Calculations with VASP 6.6.1 at the MS2 level have now been completed for 8 crystals of four elements, and the table gives their band gap and formation energy. Mean atomic masses were taken from the formulas, not from the calculations.

| crystal | structure | band gap (eV) | formation energy (eV/atom) | mean atomic mass (u) |
|---|---|---|---|---|
| Li2MoGeO6 | R-3 | 2.509 | -2.01 | 27.85 |
| K2SrNb2O7 | I4/mmm | 1.625 | -2.68 | 38.64 |
| K3NaW2O6 | P-3 | 2.244 | -1.77 | 50.33 |
| Ca6As3BrCl2 | P31m | 2.084 | -1.67 | 51.34 |
| LiTa2AgO6 | R3 | 2.498 | -2.42 | 57.27 |
| Ti2TaMoSi4 | Pmm2 | 0.000 | -0.30 | 60.62 |
| Ga3SbAsP | Cm | 0.766 | -0.27 | 72.80 |
| HfTaVN3 | P3m1 | 0.000 | -1.25 | 75.40 |

Of the crystals listed, 4 contain oxygen. Their mean band gap is 2.219 eV, while the remaining ones average 0.713 eV. Looking across the table, band gap tends to fall as mean atomic mass rises, although the trend is not strict. For LiTa2AgO6 and K2SrNb2O7, things go the other way: LiTa2AgO6 leads in mean atomic mass with 57.27 u against 38.64 u, but its band gap is larger, at 2.498 eV compared with 1.625 eV.